This table gives computed change in volume per atom and distance to the site's neighbours for 11 point defects in crystals that contain tin. The calculations used PBE as implemented in the unnamed plane-wave code.

| crystal | crystal structure | defect | change in volume (%) | mean distance to neighbours (Å) |
|---|---|---|---|---|
| SnSiO4 | Cmmm | 12.5% Ga | 1.74 | 2.01 |
| SiGe2Sn | Pm | 8.33% Sb | 2.48 | 2.81 |
| TiSn3O8 | Immm | 11.1% Al | -2.01 | 1.97 |
| Si5Ge4Sn | Imm2 | 20% Ga | 2.03 | 2.48 |
| GeSn | Imm2 | 20% In | -0.50 | 2.79 |
| Na6ZnSn2 | C2/m | 25% Sb | -0.54 | 2.65 |
| Zn3Sn | Pmmn | 16.7% Ga | 2.69 | 2.90 |
| Si2GeSn | Pm | In-doped, +1.5% biaxial strain in the (010) plane, cell of 32 atoms | -0.32 | 2.60 |
| SnC | R3m | 20% B | 2.66 | 2.28 |
| Mg2InSn | Cmmm | 25% Pb | 7.60 | 3.31 |
| ScAuSn | half-Heusler | 25% Y | 2.80 | 2.91 |

Crystals with a larger distance to the site's neighbours tend to have a larger change in volume per atom. The trend is not strict. An exception appears for GeSn with 20% In and SnC with 20% B. Their distances to the site's neighbours are 2.79 Å and 2.28 Å, so the distance to the site's neighbours of GeSn with 20% In is larger. Their changes in volume per atom are -0.50 % and 2.66 %, so the change in volume per atom of GeSn with 20% In is smaller. The distance to the site's neighbours spans from 1.97 Å for TiSn3O8 with 11.1% Al to 3.31 Å for Mg2InSn with 25% Pb.